# Computed degree of spin polarisation near the Fermi level and density of states near the Fermi level for crystals of space group P6/mmm

For 11 crystals of space group P6/mmm, we calculated degree of spin polarisation near the Fermi level and density of states near the Fermi level with r2SCAN in VASP 6.6.1. The results are in the table. Geometries were taken from an earlier relaxation with PBEsol.

| crystal | degree of spin polarisation (%) | DOS within 0.2 eV of the Fermi level (states/eV per atom) |
|---|---|---|
| NdIr3B2 | 25.8 | 0.18 |
| GdCo3B2 | 18.6 | 0.40 |
| ZnCo | 37.7 | 0.48 |
| LaMn2Ni3 | 40.1 | 0.52 |
| LaNi5 | 56.4 | 0.69 |
| YNi5 | 51.3 | 0.72 |
| YRu3Sn2 | 25.3 | 0.82 |
| LaRu3Pb2 | 31.5 | 0.85 |
| CaNi5 | 69.3 | 0.89 |
| ScCo5 | 73.1 | 1.06 |
| YCo5 | 78.0 | 1.16 |

Where the density of states near the Fermi level is higher, the degree of spin polarisation near the Fermi level is usually higher too. The trend fails for YRu3Sn2 and ZnCo. YRu3Sn2 has the higher density of states near the Fermi level of the two, 0.82 states/eV per atom against 0.48 states/eV per atom. Still, its degree of spin polarisation near the Fermi level is lower, at 25.3 % against 37.7 %. Of all crystals here, YCo5 has the highest degree of spin polarisation near the Fermi level (78.0 %) and GdCo3B2 the lowest degree of spin polarisation near the Fermi level (18.6 %).